Below are 11 oxygen interstitials. The columns give their defect formation energy and maximum atomic spin moment. These values come from PBE calculations in VASP 6.6.1.

```
crystal    crystal structure                            defect  defect formation energy (eV)  max. spin moment of an atom (μB)
MnZn4Te5                  Cm  O interstitial, cell of 31 atoms                        -0.360                             4.261
LiTiFeO4                Imm2  O interstitial, cell of 29 atoms                         2.046                             3.704
BiFeO3                   R3c  O interstitial, cell of 31 atoms                         1.350                             3.690
Fe4Co                   I4/m  O interstitial, cell of 26 atoms                         0.048                             2.627
SrTiO3      cubic perovskite  O interstitial, cell of 41 atoms                         3.816                             0.985
SrHfO3      cubic perovskite  O interstitial, cell of 41 atoms                         2.084                             0.848
ZnCoO3                   R-3  O interstitial, cell of 41 atoms                         2.000                             0.717
LaAgO2                  R-3m  O interstitial, cell of 29 atoms                         0.809                             0.645
In2CuO4               spinel  O interstitial, cell of 29 atoms                         1.435                             0.565
Co3W                P6_3/mmc  O interstitial, cell of 25 atoms                         1.122                             0.514
ScInCu2O4               P2/m  O interstitial, cell of 33 atoms                        -0.251                             0.409
```

- Of all crystals here, the O interstitial in MnZn4Te5 has the largest maximum atomic spin moment. Its value is 4.261 μB. The smallest maximum atomic spin moment is that of the O interstitial in ScInCu2O4, at 0.409 μB.
- The defect formation energy does not follow the maximum atomic spin moment in any clear way here.
- The 3 crystals that contain iron have a mean maximum atomic spin moment of 3.340 μB. The remaining crystals average 1.118 μB.

The defect energies use the pure elements as the source and sink of atoms. The defects are neutral.